I used VASP with PBEsol to calculate the mean nearest-neighbour distance, bulk modulus, Grüneisen parameter and band gap of the 21 crystals of space group Pm-3m that contain sulfur in this table.

```
crystal  mean nearest-neighbour distance (Å)  bulk modulus (GPa)  Grüneisen parameter at 300 K  band gap (eV)
Ca4TeS3                                2.917               53.64                         1.664           1.87
LaY3S4                                 2.779               99.45                         1.839           0.00
Ca4Se3S                                2.910               54.07                         1.501           1.94
La4TeS3                                2.990               79.65                         1.795           0.00
Mg4Se3S                                2.692               68.30                         1.800           1.89
CaPb3S4                                2.924               60.73                         1.935           0.19
SrPb3S4                                2.959               58.65                         2.310           0.31
Ba4SeS3                                3.195               44.82                         1.463           1.97
Y3ScS4                                 2.698              104.32                         1.942           0.00
YSc3S4                                 2.623              107.35                         1.939           0.00
BaSr3S4                                3.040               51.17                         1.466           2.12
Y3PbS4                                 2.788               87.56                         2.037           0.00
Li8TeS3                                2.515               36.98                         1.292           2.36
Li8Se3S                                2.513               36.94                         1.214           2.81
Mg3PbS4                                2.716               69.66                         2.287           0.00
Sr4Se3S                                3.075               47.16                         1.486           2.08
La3PbS4                                2.917               80.01                         1.778           0.00
CaMg3S4                                2.659               72.76                         1.790           2.37
La4SeS3                                2.930               86.97                         1.670           0.00
K8SeS3                                 3.200               19.38                         1.329           2.26
La4P3S                                 2.966               82.68                         1.458           0.00
```

I get the largest Grüneisen parameter for SrPb3S4, at 2.310, and the smallest Grüneisen parameter for Li8Se3S, at 1.214. Sorting by Grüneisen parameter roughly sorts by bulk modulus too, since larger Grüneisen parameters tend to come with higher bulk moduli. SrPb3S4 and La4SeS3 go against this. SrPb3S4 has the larger Grüneisen parameter of the two, 2.310 compared with 1.670, but its bulk modulus, 58.65 GPa, is lower than the 86.97 GPa of La4SeS3. In the series Mg4Se3S 1.800, Ca4Se3S 1.501, Sr4Se3S 1.486, where one element is replaced by the next one down its group, the Grüneisen parameter decreases each time.